The table lists the maximum zone-centre phonon frequency without LO shift, Debye temperature and estimated Vickers hardness of 10 crystals that contain arsenic. All values were calculated with PBEsol in the unnamed code.

| crystal | structure | max. phonon at Γ, no LO shift (cm⁻¹) | elastic Debye temperature (K) | estimated Vickers hardness (GPa) |
|---|---|---|---|---|
| B6AsN5 | Cm | 1100 | 1363.5 | 40 |
| AlB4As2P3 | R3m | 758 | 671.5 | 14 |
| Al5AsP4 | I-4 | 430 | 492.6 | 7 |
| Al3Ga2AsP4 | R3m | 463 | 449.7 | 7 |
| Al2Ga3Sb4As | Imm2 | 338 | 276.9 | 5 |
| In3AsP2 | Imm2 | 322 | 273.4 | 5 |
| In2AsP | Pm | 317 | 260.9 | 4 |
| Ga2In4As3N3 | P3m1 | 573 | 260.1 | 4 |
| Ga4In2Sb3As3 | P3m1 | 249 | 253.9 | 4 |
| In3As2P | Cmc2_1 | 315 | 249.2 | 4 |

Of all entries, B6AsN5 shows the highest maximum zone-centre phonon frequency without LO shift (1100 cm⁻¹). The lowest maximum zone-centre phonon frequency without LO shift belongs to Ga4In2Sb3As3 (249 cm⁻¹). Crystals with a higher Debye temperature mostly have a higher maximum zone-centre phonon frequency without LO shift as well. The tendency has exceptions. Compare Al2Ga3Sb4As with Ga2In4As3N3. The Debye temperature of Al2Ga3Sb4As is higher, at 276.9 K versus 260.1 K. Its maximum zone-centre phonon frequency without LO shift, at 338 cm⁻¹ versus 573 cm⁻¹, is lower all the same. Averaged over the 5 crystals that contain indium, the maximum zone-centre phonon frequency without LO shift is 355 cm⁻¹. Averaged over all others, it is 618 cm⁻¹.